Here we have 13 crystals of four elements. Their minimum direct gaps were computed with BLYP, using Quantum ESPRESSO 7.5. For the structures, we relied on a prior relaxation with r2SCAN. Unlike the other columns, the mean atomic mass needs no calculation, since the formula fixes it.

| crystal | mean atomic mass (u) | minimum direct gap (eV) |
|---|---|---|
| CaLi2SiO4 (I-42m) | 18 | 6.2 |
| Sc2AlInO6 (R3) | 33 | 4.1 |
| La2Y2N3F3 (Pm) | 55 | 2.2 |
| Ca2ScTaO6 (P4/mmm) | 40 | 2.1 |
| Sr2ScTaO6 (P4/mmm) | 50 | 1.6 |
| Y2ScGaN4 (R-3m) | 44 | 1.5 |
| Zn2GeSn2O8 (C2/m) | 44 | 1.4 |
| AlInCu2O4 (P2/m) | 42 | 1.3 |
| AlGa2Ag3O6 (C2/m) | 49 | 1.2 |
| Zn5TeSeS3 (Imm2) | 63 | 1.1 |
| Ba2ScNbO6 (P4/mmm) | 51 | 0.8 |
| AlGaIn4P6 (P3m1) | 62 | 0.6 |
| CaCdBiF (P4/nmm) | 95 | 0.3 |

Looking at the minimum direct gap, CaLi2SiO4 sits at the top with 6.2 eV, while CaCdBiF is at the bottom with 0.3 eV. For most of these crystals, a higher mean atomic mass goes along with a smaller minimum direct gap. Look at La2Y2N3F3 and AlInCu2O4 to see that the rule is not strict: La2Y2N3F3 has a higher mean atomic mass (55 u against 42 u), but a larger minimum direct gap (2.2 eV against 1.3 eV).